**Data brief: elastic constant C13, formation energy, density and elastic constant C11 of crystals that contain palladium**

Calculations with MACE-MPA-0 in MACE 0.3.16 gave the elastic constant C13, formation energy, density and elastic constant C11 of 20 crystals that contain palladium, which are listed in the table.

<table>
<tr><th>crystal</th><th>structure</th><th>C13 (GPa)</th><th>formation energy (eV/atom)</th><th>density (g/cm³)</th><th>C11 (GPa)</th></tr>
<tr><td>TiPdRuSi6</td><td>P3m1</td><td>103</td><td>-0.2584</td><td>4.96</td><td>113.7</td></tr>
<tr><td>CaPd4O8</td><td>R-3m</td><td>32</td><td>-0.9229</td><td>5.30</td><td>95.2</td></tr>
<tr><td>CaGa2CdPd</td><td>P4/nmm</td><td>50</td><td>-0.5263</td><td>6.19</td><td>62.1</td></tr>
<tr><td>PdS</td><td>P4_2/m</td><td>88</td><td>-0.3584</td><td>6.39</td><td>150.0</td></tr>
<tr><td>SrPdO2</td><td>P4/mmm</td><td>44</td><td>-1.7159</td><td>6.40</td><td>231.9</td></tr>
<tr><td>TiPdSi</td><td>P4/nmm</td><td>100</td><td>-0.4429</td><td>6.45</td><td>175.2</td></tr>
<tr><td>CoNi2Pd3Si3</td><td>P3m1</td><td>114</td><td>-0.2738</td><td>7.25</td><td>193.1</td></tr>
<tr><td>NiPd3Si4</td><td>R3</td><td>111</td><td>-0.3899</td><td>7.57</td><td>161.7</td></tr>
<tr><td>Co3PdSi3Ge</td><td>R3</td><td>141</td><td>-0.4216</td><td>7.65</td><td>300.4</td></tr>
<tr><td>CoPdGe</td><td>P6_3/mmc</td><td>99</td><td>-0.1182</td><td>9.66</td><td>124.6</td></tr>
<tr><td>PdPt3Sb8</td><td>R-3</td><td>65</td><td>-0.4397</td><td>9.81</td><td>144.2</td></tr>
<tr><td>Ni3Pd2</td><td>R-3m</td><td>116</td><td>0.0743</td><td>9.99</td><td>300.3</td></tr>
<tr><td>AuPdSn2</td><td>P-31m</td><td>54</td><td>-0.3536</td><td>10.11</td><td>101.5</td></tr>
<tr><td>Pd5Ge2</td><td>R-3m</td><td>107</td><td>-0.4042</td><td>10.15</td><td>169.2</td></tr>
<tr><td>Pd2Ru2SiGe</td><td>P-6m2</td><td>183</td><td>-0.2043</td><td>10.25</td><td>255.7</td></tr>
<tr><td>InCoAgPd3</td><td>P3m1</td><td>80</td><td>-0.1132</td><td>10.30</td><td>195.0</td></tr>
<tr><td>CuPd3</td><td>I4/mmm</td><td>125</td><td>-0.0582</td><td>10.80</td><td>175.6</td></tr>
<tr><td>InAgAuPd</td><td>R-3m</td><td>71</td><td>-0.2284</td><td>12.09</td><td>152.4</td></tr>
<tr><td>FePdPt2</td><td>P4/mmm</td><td>172</td><td>-0.1818</td><td>15.39</td><td>308.0</td></tr>
<tr><td>FePd3Pt4</td><td>P-4m2</td><td>185</td><td>-0.1067</td><td>15.83</td><td>279.8</td></tr>
</table>

The elastic constant C11 was highest for FePdPt2, with 308.0 GPa, and lowest for CaGa2CdPd, with 62.1 GPa. The elastic constant C13 mostly rose with the elastic constant C11 across the table. SrPdO2 and TiPdRuSi6 went against this tendency. SrPdO2 had the higher elastic constant C11 (231.9 GPa against 113.7 GPa), yet its elastic constant C13 (44 GPa) was lower than that of TiPdRuSi6 (103 GPa). InCoAgPd3 and NiPd3Si4 did not follow the tendency either. Although InCoAgPd3 had the higher elastic constant C11, 195.0 GPa to 161.7 GPa, its elastic constant C13 of 80 GPa was lower than the 111 GPa found for NiPd3Si4. Averaged over the 3 crystals that contain platinum, the elastic constant C11 was 244.0 GPa, against 174.0 GPa for the rest.